### A table of mean nearest-neighbour distance and minimum direct gap for films with (111) faces

In this example we consider 14 films with (111) faces. For each of them the mean nearest-neighbour distance and minimum direct gap were calculated at the PBEsol level using VASP, and the results are collected in the following table.

```
crystal        crystal structure                               film  mean nearest-neighbour distance (Å)  minimum direct gap (eV)
Rb2Se(111)          antifluorite                              4.6 Å                                3.448                    1.973
K2S(111)            antifluorite                             12.7 Å                                3.174                    2.267
Na2S(111)                      –            11 Å, Na at the surface                                2.802                    2.408
Na4Li2S3(111)                  –            11 Å, Li at the surface                                2.771                    2.702
Na4Ag2S3(111)                  –            11 Å, Ag at the surface                                2.750                    0.698
Cs2SnCl6(111)              Fm-3m                             11.9 Å                                2.706                    2.790
Li2Se(111)          antifluorite                              6.9 Å                                2.538                    3.200
PbF2(111)               fluorite                             17.0 Å                                2.490                    4.199
SrF2(111)               fluorite                             16.6 Å                                2.486                    6.582
Ca3Br2F4(111)                  –             9 Å, Br at the surface                                2.453                    4.332
Ca3Cl2F4(111)                  –             9 Å, Cl at the surface                                2.420                    5.607
Ge4Cl(111)                     –  13 Å, H-capped, Cl at the surface                                2.334                    0.187
Ge4F(111)                      –   13 Å, H-capped, F at the surface                                2.168                    0.162
Li2O(111)                      –            13 Å, Li at the surface                                1.980                    3.011
```

Among these crystals, the minimum direct gap is largest for SrF2(111) and smallest for Ge4F(111), with values of 6.582 eV and 0.162 eV respectively. Knowing the minimum direct gap of a crystal in this table does not allow a reliable guess at its mean nearest-neighbour distance. Of the crystals in the table, 5 contain fluorine. Their mean minimum direct gap is 4.176 eV, whereas the remaining crystals have a mean of 2.137 eV.